**Computed ionisation energy, mean nearest-neighbour distance, layer spacing and band gap for a set of sheets that contain tin**

This table collects the calculated ionisation energy, mean nearest-neighbour distance, layer spacing and band gap of 7 sheets that contain tin. VASP 6.6.1 serves for all calculations, which use LDA.

```
crystal,form,ionisation energy (eV),mean nearest-neighbour distance (Å),layer spacing (Å),band gap (eV)
SnS2,"turned 180°, S over S",6.870,2.5590,6.6039,1.36
PtSnS4,2 layers,6.118,2.4041,5.1825,1.10
Sn3Se2S4,2 layers,6.524,2.5861,5.7770,1.08
SnO,2 layers,4.704,2.2066,4.6775,0.75
SnSe2,2 layers,6.093,2.6997,5.8272,0.58
PtSnSe4,2 layers,5.380,2.5327,5.2539,0.51
SnSb2Te4,2 layers,4.805,3.0299,13.5258,0.27
```

A higher ionisation energy mostly goes with a larger band gap in this set. Compared with SnO, PtSnSe4 has a higher ionisation energy (5.380 eV against 4.704 eV), yet a smaller band gap (0.51 eV against 0.75 eV), contrary to the trend.

Of all entries, SnS2 shows the highest ionisation energy, at 6.870 eV, while SnO shows the lowest ionisation energy, at 4.704 eV. PtSnS4 and SnSe2 have nearly the same ionisation energy (6.118 eV and 6.093 eV) but clearly different band gap (1.10 eV and 0.58 eV). Averaged over the 3 crystals that contain sulfur, the ionisation energy is 6.504 eV. The other crystals give a mean of 5.245 eV.